**The minimum direct gaps of crystals that contain lithium**

Using Elk and WC, I worked out the minimum direct gaps of 9 crystals that contain lithium. The results are gathered in the table. The atomic positions and cells had been relaxed with PBEsol before I ran these calculations. The mean atomic mass is not a result of the calculations. I read it off the formula.

| crystal | minimum direct gap (eV) | mean atomic mass (u) |
|---|---|---|
| Li9P2N (R-3m) | 1.38 | 12 |
| LiMgBi (half-Heusler) | 0.50 | 80 |
| Li2CuSb (F-43m) | 0.98 | 50 |
| LiCoO2 (P6_3mc) | 1.09 | 24 |
| LiMgAs (half-Heusler) | 1.64 | 35 |
| Na2Li2SeO (R-3m) | 1.25 | 26 |
| Li3N (P6/mmm) | 1.28 | 9 |
| LiZnN (half-Heusler) | 0.66 | 29 |
| LiMgSb (half-Heusler) | 1.73 | 51 |

If I sort the table by minimum direct gap, LiMgSb comes out on top at 1.73 eV and LiMgBi at the bottom at 0.50 eV. Knowing the mean atomic mass of a crystal in this table does not help much in guessing its minimum direct gap.